Change in volume per atom and density of states near the Fermi level across point defects in crystals that contain oxygen

For 11 point defects in crystals that contain oxygen, the change in volume per atom and density of states near the Fermi level given here were computed with r2SCAN, using GPAW 26.7.0.

| crystal | crystal structure | defect | change in volume (%) | DOS within 0.4 eV of the Fermi level (states/eV per atom) |
|---|---|---|---|---|
| VPbO3 | P4mm | 16.7% N | −3.286 | 0.07 |
| AgO | P4_2/mmc | 25% N | −2.232 | 0.40 |
| BaMoO3 | cubic perovskite | 16.7% N | −0.096 | 0.35 |
| BaBiO3 | C2/m | 16.7% C | 0.025 | 0.34 |
| WO2 | rutile | 25% N | 1.080 | 0.42 |
| Ba2HfRuO6 | Fm-3m | 16.7% N | 1.694 | 0.16 |
| Ba2NbFeO6 | P4/mmm | 16.7% F | 2.134 | 0.14 |
| CdO | rock salt | 25% In | 2.400 | 0.11 |
| ZnCuO2 | R3m | 25% In | 4.885 | 0.46 |
| RuO2 | rutile | 25% Bi | 9.920 | 0.60 |
| Y3TiO6 | P-62m | 16.7% P | 10.929 | 0.00 |

Plotted against each other, the change in volume per atom and the density of states near the Fermi level of these crystals scatter without a clear trend.